### Calculated volume per atom and minimum direct gap of crystals of space group I4/m that contain oxygen

For 7 crystals of space group I4/m that contain oxygen, we calculated volume per atom and minimum direct gap with r2SCAN in VASP 6.6.1. The results are in the table.

```
crystal    volume per atom (Å³)  minimum direct gap (eV)
BaSnO3                    16.85                     2.17
PbTiO3                    14.73                     2.62
TiSnPb2O6                 12.86                     2.81
Ca2TaInO6                 12.77                     4.59
Sr2HfTiO6                 12.77                     3.14
Sr2TiSnO6                 12.63                     3.52
Lu2ScAlO6                 10.96                     4.16
```

- The largest minimum direct gap is found for Ca2TaInO6 (4.59 eV), the smallest minimum direct gap for BaSnO3 (2.17 eV).
- In most cases, the crystal with the larger minimum direct gap has the smaller volume per atom.
- Ca2TaInO6 and Sr2TiSnO6 break the trend. With 4.59 eV, the minimum direct gap of Ca2TaInO6 is larger than the 3.52 eV of Sr2TiSnO6. The volume per atom of Ca2TaInO6 is larger, though: 12.77 Å³ against 12.63 Å³.
- The mean minimum direct gap is 2.83 eV for the 3 crystals that contain tin and 3.63 eV for the rest.